## Calculation results for point defects in crystals that contain magnesium, outward shift of the neighbours and maximum shift of a host atom

The table covers 8 point defects in crystals that contain magnesium. Its columns give the outward shift of the neighbours and maximum shift of a host atom. Every value comes from a calculation with SevenNet-l3i5 in SevenNet.

| crystal | crystal structure | defect | mean outward shift of neighbours (Å) | max. shift of a host atom (Å) |
|---|---|---|---|---|
| MgCrO4 | Cmcm | Mg-on-Cr antisite, cell of 36 atoms | 0.042 | 0.7 |
| LaMg2Te3F | P-6m2 | La vacancy, +1.6% biaxial strain in the (0001) plane, cell of 27 atoms | 0.441 | 0.4 |
| Mg3ZnO4 | Cmmm | O vacancy (next to 4 Mg and 2 Zn), −1% biaxial strain in the (001) plane, cell of 31 atoms | -0.061 | 0.3 |
| MgZn2O3 | Cm | O vacancy (site 2 of 6), cell of 35 atoms | -0.152 | 0.2 |
| MgAlGaO4 | Imma | Mg vacancy, cell of 27 atoms | 0.101 | 0.1 |
| Mg2Zn3SeS4 | R3m | Se-on-S antisite (site 2 of 4), cell of 30 atoms | 0.096 | 0.1 |
| MgPb3Se4 | R-3m | Mg vacancy, cell of 31 atoms | 0.117 | 0.1 |
| Li2MgMn3O8 | R-3m | Li vacancy, cell of 55 atoms | 0.023 | 0.1 |

Sorting by the outward shift of the neighbours does not sort the maximum shift of a host atom in any clear way.